## Table of computed elastic constant C11, volume per atom and density for crystals of two elements

We report the elastic constant C11, volume per atom and density of 18 crystals of two elements. Every value results from a calculation with GFN1-xTB in tblite 0.8.0.

| crystal | C11 (GPa) | volume per atom (Å³) | density (g/cm³) |
|---|---|---|---|
| Si9Sn (I-4) | 135.4 | 22.7 | 2.72 |
| AlAs (zinc blende) | 89.2 | 21.7 | 3.90 |
| SiSn2 (P3m1) | 88.3 | 29.8 | 4.94 |
| Ge5C3 (P-43m) | 193.8 | 15.3 | 5.41 |
| Ge7Sn5 (P3) | 98.6 | 27.4 | 5.56 |
| GeSn (zinc blende) | 86.2 | 28.3 | 5.62 |
| BP (zinc blende) | 304.5 | 12.0 | 2.90 |
| BN (P-6m2) | 837.4 | 9.2 | 2.23 |
| SiGe (P6_3mc) | 132.4 | 23.1 | 3.61 |
| AlPd7 (Fm-3m) | 155.6 | 15.4 | 10.40 |
| Ge15Pb (P3m1) | 101.6 | 25.2 | 5.33 |
| BP (P-6m2) | 411.7 | 15.9 | 2.18 |
| Si2Sn (P-3m1) | 105.5 | 24.9 | 3.89 |
| GeC3 (P-4m2) | 553.6 | 8.6 | 5.23 |
| CoSi (P2_13) | 316.8 | 11.5 | 6.28 |
| Pt7Sb (Fm-3m) | 201.6 | 15.8 | 19.48 |
| Ge11Pb (P3m1) | 97.0 | 25.6 | 5.45 |
| BeSe (zinc blende) | 153.0 | 17.0 | 4.29 |

Of all entries, BN shows the highest elastic constant C11, at 837.4 GPa, while GeSn shows the lowest elastic constant C11, at 86.2 GPa. The elastic constant C11 and the volume per atom run in opposite directions: where the elastic constant C11 is higher, the volume per atom is usually smaller. Compared with AlAs, Ge15Pb has a higher elastic constant C11 (101.6 GPa against 89.2 GPa), yet a larger volume per atom (25.2 Å³ against 21.7 Å³), contrary to the trend. Another exception involves Ge5C3 and BP (P-6m2). Here BP (P-6m2) shows the higher elastic constant C11, 411.7 GPa against 193.8 GPa, and nevertheless a larger volume per atom, 15.9 Å³ against 15.3 Å³ for Ge5C3. Averaged over the 3 crystals that contain boron, the elastic constant C11 is 517.9 GPa. The other crystals give a mean of 167.2 GPa.